### Volume per atom, density, minimum optical phonon frequency and maximum zone-centre phonon frequency without LO shift for a set of crystals that contain tin

Here are 6 crystals that contain tin with their volume per atom, density, minimum optical phonon frequency and maximum zone-centre phonon frequency without LO shift. None of these numbers were measured. They come from optPBE-vdW calculations run in VASP 6.6.1.

| crystal | volume per atom (Å³) | density (g/cm³) | min. optical phonon at Γ (cm⁻¹) | max. phonon at Γ, no LO shift (cm⁻¹) |
|---|---|---|---|---|
| Sn3Te2Se (P-3m1) | 31.8 | 6.002 | -39 | 134.2 |
| Sn3TeSe5 (R3) | 28.9 | 5.609 | 51 | 221.1 |
| SnSe2 (R3m) | 26.0 | 5.878 | 53 | 185.5 |
| ZnSnAs2 (I-42d) | 26.7 | 5.185 | 59 | 221.3 |
| SnS2 (Fd-3m) | 24.4 | 4.151 | 60 | 301.7 |
| SnPb3O6 (R3) | 17.2 | 8.087 | 82 | 549.5 |

SnPb3O6 has the highest minimum optical phonon frequency in the table, at 82 cm⁻¹. Sn3Te2Se has the lowest, at -39 cm⁻¹. As a rule, the minimum optical phonon frequency goes down as the volume per atom goes up. It is a tendency, not a law. Not every crystal fits. ZnSnAs2 has a larger volume per atom than SnSe2, 26.7 Å³ against 26.0 Å³. Yet its minimum optical phonon frequency is higher, 59 cm⁻¹ against 53 cm⁻¹.

A minus sign in this table has a special meaning. It marks an imaginary phonon frequency. Such a frequency tells us the structure cannot stay stable as it is.